# Computed maximum shift of a host atom and outward shift of the neighbours of point defects in crystals that contain cadmium

For 14 point defects in crystals that contain cadmium, we calculated the maximum shift of a host atom and outward shift of the neighbours with SevenNet-0, using SevenNet. The results are collected in the table.

<table>
<tr><th>crystal</th><th>crystal structure</th><th>defect</th><th>max. shift of a host atom (Å)</th><th>mean outward shift of neighbours (Å)</th></tr>
<tr><td>CdF2</td><td>–</td><td>Cd vacancy, sheet, cell of 35 atoms</td><td>0.450</td><td>0.45</td></tr>
<tr><td>Zn3CdO4</td><td>P3m1</td><td>O vacancy (site 2 of 4), cell of 31 atoms</td><td>0.245</td><td>0.19</td></tr>
<tr><td>ZnCdO2</td><td>Cm</td><td>Cd-on-Zn antisite (site 2 of 3), cell of 36 atoms</td><td>0.200</td><td>0.18</td></tr>
<tr><td>BaSrCd4P4</td><td>C2/m</td><td>Cd vacancy (site 1 of 2), cell of 29 atoms</td><td>0.298</td><td>0.12</td></tr>
<tr><td>ZnCd4Te4Se</td><td>I-4m2</td><td>Te-on-Cd antisite (next to 2 Se and 2 Te), cell of 30 atoms</td><td>0.309</td><td>0.11</td></tr>
<tr><td>Mg3Cd3Te2S4</td><td>Pm</td><td>Cd-on-Mg antisite (site 1 of 3), cell of 48 atoms</td><td>0.095</td><td>0.09</td></tr>
<tr><td>CdSnF6</td><td>R-3</td><td>Sn-on-Cd antisite, cell of 32 atoms</td><td>0.146</td><td>0.09</td></tr>
<tr><td>Cd2HgSeS2</td><td>P3m1</td><td>Cd-on-Hg antisite, cell of 24 atoms</td><td>0.021</td><td>-0.01</td></tr>
<tr><td>ZnCdGe2O6</td><td>R3</td><td>Cd vacancy, cell of 39 atoms</td><td>0.869</td><td>-0.02</td></tr>
<tr><td>TaGaCd2P4</td><td>Pmm2</td><td>Ta-on-Ga antisite, cell of 32 atoms</td><td>0.079</td><td>-0.04</td></tr>
<tr><td>Zn5CdTeSe5</td><td>Cm</td><td>Zn vacancy (site 3 of 5), cell of 35 atoms</td><td>0.224</td><td>-0.07</td></tr>
<tr><td>Zn2CdSe3</td><td>P3m1</td><td>Zn vacancy (site 2 of 2), cell of 23 atoms</td><td>0.202</td><td>-0.11</td></tr>
<tr><td>Ti2MnCdO6</td><td>Pc</td><td>Ti-on-Cd antisite, cell of 40 atoms</td><td>0.377</td><td>-0.16</td></tr>
<tr><td>Cd3As2</td><td>P4_2/nmc</td><td>As vacancy (site 2 of 3), cell of 39 atoms</td><td>0.964</td><td>-0.66</td></tr>
</table>

The outward shift of the neighbours does not follow the maximum shift of a host atom in any clear way here. With 0.964 Å, the maximum shift of a host atom of the As vacancy in Cd3As2 is the largest in this table. The maximum shift of a host atom of the Cd-on-Hg antisite in Cd2HgSeS2, 0.021 Å, is the smallest.